**Films with (10-10) faces, calculated work function and mean nearest-neighbour distance**

The table below gives the work function and mean nearest-neighbour distance of 9 films with (10-10) faces, which I calculated with PBEsol in GPAW 26.7.0.

```
crystal          crystal structure                     film  work function (eV)  mean nearest-neighbour distance (Å)
Ta4Nb2C3(10-10)                  –   8 Å, Nb at the surface               3.326                               2.1363
NbN(10-10)               NiAs type                    7.7 Å               3.667                               2.1341
Mg2Zn3(10-10)                    –  11 Å, Mg at the surface               3.778                               2.5860
Al4Ga5In(10-10)                  –   8 Å, In at the surface               4.017                               2.7910
In2BiTe3(10-10)              P-3m1                   15.3 Å               4.230                               3.0324
PdBi(10-10)              NiAs type                   11.1 Å               4.283                               2.7859
FeGe(10-10)                 P6/mmm                   11.3 Å               4.607                               2.4095
Cu(10-10)                      hcp                    8.7 Å               4.727                               2.4861
MoN(10-10)               NiAs type                    5.0 Å               5.076                               2.0649
```

In this set, knowing the mean nearest-neighbour distance of a crystal tells little about its work function. The mean nearest-neighbour distance is largest for In2BiTe3(10-10) and smallest for MoN(10-10).